**Minimum optical phonon frequency, mean nearest-neighbour distance and band gap of crystals that contain sodium: calculated values**

The table lists the minimum optical phonon frequency, mean nearest-neighbour distance and band gap of 8 crystals that contain sodium, which I calculated with PBE in VASP.

```
crystal	min. optical phonon at Γ (cm⁻¹)	mean nearest-neighbour distance (Å)	band gap (eV)
Na3I2Cl (P-3m1)	42	3.09	3.3
KNa2Cl3 (Immm)	62	2.86	4.9
Na2InAuP2 (P-4m2)	-91	2.79	0.0
Na5CoSO2 (P4/mmm)	78	2.21	0.7
RbNaTa2O6 (P4/mmm)	-87	2.17	2.1
NaRhO2 (Fd-3m)	165	2.17	1.3
NaScO2 (I4_1/amd)	111	2.14	3.5
Na2NiF6 (Fm-3m)	-101	2.00	1.5
```

KNa2Cl3 has the largest band gap in the table (4.9 eV), and Na2InAuP2 has the smallest band gap (0.0 eV). There is no clear pattern connecting the minimum optical phonon frequency with the band gap in these data. A reminder on reading the table: I write imaginary phonon frequencies with a minus sign, and a structure with any of them is not stable in this form. Calculations of this kind leave open whether all of these crystals can be made. Some have only been proposed on paper.